The following table presents the densities of 12 crystals of space group Amm2, as calculated with PBEsol using VASP. Of the quantities listed, the mean atomic mass alone is taken from the formula and not from the calculations.

| crystal | mean atomic mass (u) | density (g/cm³) |
|---|---|---|
| CdAu2GeSe4 | 111.9 | 7.2 |
| TaNbS5 | 62.0 | 4.3 |
| Sr2HfTiO6 | 49.8 | 6.4 |
| YSc2In2N5 | 47.8 | 6.4 |
| ScBP2 | 29.4 | 3.2 |
| NiCu2Sn | 76.1 | 9.5 |
| NaHf2BiO6 | 68.5 | 8.3 |
| HfTi3CN | 58.0 | 7.3 |
| ScZr5GaTe2 | 91.8 | 7.2 |
| TaNb5As6 | 91.3 | 8.8 |
| TaSbO5 | 54.7 | 6.6 |
| In2W2PC | 106.7 | 10.7 |

The table shows a tendency for the density to increase along with the mean atomic mass, such that crystals with a higher mean atomic mass mostly have a higher density. One deviation concerns CdAu2GeSe4 and NiCu2Sn. The mean atomic mass is higher for CdAu2GeSe4, at 111.9 u against 76.1 u, but the density of CdAu2GeSe4, 7.2 g/cm³, is lower than that of NiCu2Sn, 9.5 g/cm³. The lower density of CdAu2GeSe4 compared with NiCu2Sn, despite its heavier atoms, follows from its greater volume per atom, 25.8 Å³ as opposed to 13.3 Å³. Density being mean atomic mass over volume per atom, the additional space more than compensates for the greater mass. A further exception is found for ScZr5GaTe2 and NaHf2BiO6: ScZr5GaTe2 has the higher mean atomic mass of the two (91.8 u against 68.5 u), yet its density of 7.2 g/cm³ is lower than that of NaHf2BiO6 (8.3 g/cm³). ScZr5GaTe2 has heavier atoms than NaHf2BiO6 and is nevertheless less dense. The explanation lies in the volume per atom, which is 21.1 Å³ for ScZr5GaTe2 and 13.8 Å³ for NaHf2BiO6, since density is the ratio of mean atomic mass to volume per atom. The density ranges from 3.2 g/cm³ for ScBP2 to 10.7 g/cm³ for In2W2PC. Taken as a group, the 3 crystals that contain scandium reach a mean density of 5.6 g/cm³. The mean for the rest of the table is 7.7 g/cm³.